**Density, refractive index, maximum zone-centre phonon frequency without LO shift and mean nearest-neighbour distance across a set of crystals that contain oxygen**

Calculated with PBEsol in Quantum ESPRESSO 7.5, the density, refractive index, maximum zone-centre phonon frequency without LO shift and mean nearest-neighbour distance of 11 crystals that contain oxygen are collected in the table below.

```
crystal    structure  density (g/cm³)  long-wavelength refractive index  max. phonon at Γ, no LO shift (cm⁻¹)  mean nearest-neighbour distance (Å)
NaHO          P2_1/m             2.12                              1.56                                3758.0                                1.428
SiO2           I-42d             2.20                              1.50                                1104.1                                1.617
GeO2          P6_322             3.29                              1.63                                1058.9                                1.738
Mg4TiSiO8      F-43m             3.57                              1.87                                 800.8                                1.834
Ga2O3         P3_121             4.69                              1.90                                 800.6                                1.813
AlCoO3           R-3             5.22                              2.72                                 721.5                                1.864
LaSO            Cmce             5.47                              2.46                                 506.0                                2.284
BaTiO3           R3m             6.05                              2.44                                 519.3                                2.058
AlAgO2          R-3m             6.30                              2.45                                 695.4                                1.964
Ba2ZrSnO6     P4/mmm             6.71                              2.19                                 708.3                                2.240
HfGe3O8         P2/m             7.17                              2.16                                 814.5                                1.913
```

In general, a higher maximum zone-centre phonon frequency without LO shift goes with a lower refractive index in this table. With a maximum zone-centre phonon frequency without LO shift of 721.5 cm⁻¹, AlCoO3 exceeds BaTiO3 (519.3 cm⁻¹) in this respect, yet the refractive index of AlCoO3, 2.72, is higher than that of BaTiO3, 2.44. At 2.72, the refractive index of AlCoO3 is the highest in the set. That of SiO2, 1.50, is the lowest.